## Calculated maximum gap near the Fermi level and maximum atomic spin moment of point defects in crystals that contain lithium

Using VASP and TPSS, we obtained the maximum gap near the Fermi level and maximum atomic spin moment of 7 point defects in crystals that contain lithium, listed in the table that follows. We used structures that had previously been relaxed with PBEsol.

| crystal | crystal structure | defect | max. gap near the Fermi level (eV) | max. spin moment of an atom (μB) |
|---|---|---|---|---|
| Li2MnF6 | P4_2/mnm | Li vacancy, cell of 35 atoms | 2.10 | 2.593 |
| LiNbF6 | R-3 | 16.7% O | 2.73 | 0.726 |
| Li2NbBiO6 | R3 | Li-on-Nb antisite, cell of 40 atoms | 1.10 | 0.567 |
| LiTa2AgO6 | R3 | Ta vacancy (site 2 of 2), cell of 39 atoms | 1.93 | 0.351 |
| LiNbO3 | R3c | Ti-doped, cell of 40 atoms | 3.35 | 0.150 |
| Li2ZrF6 | P-31m | Li vacancy, cell of 26 atoms | 6.96 | 0.083 |
| LiCl | Immm | Li interstitial, +1.6% biaxial strain in the (110) plane, cell of 33 atoms | 5.39 | 0.039 |

Broadly, where the maximum atomic spin moment is larger, the maximum gap near the Fermi level is smaller. Compare the Li vacancy in Li2MnF6 and the Li-on-Nb antisite in Li2NbBiO6. The Li vacancy in Li2MnF6 has the larger maximum atomic spin moment, 2.593 μB against 0.567 μB, yet the maximum gap near the Fermi level of the Li vacancy in Li2MnF6, at 2.10 eV, is larger than the 1.10 eV of the Li-on-Nb antisite in Li2NbBiO6. The mean maximum gap near the Fermi level is 2.13 eV among the 3 entries that contain oxygen and 4.29 eV among those that do not.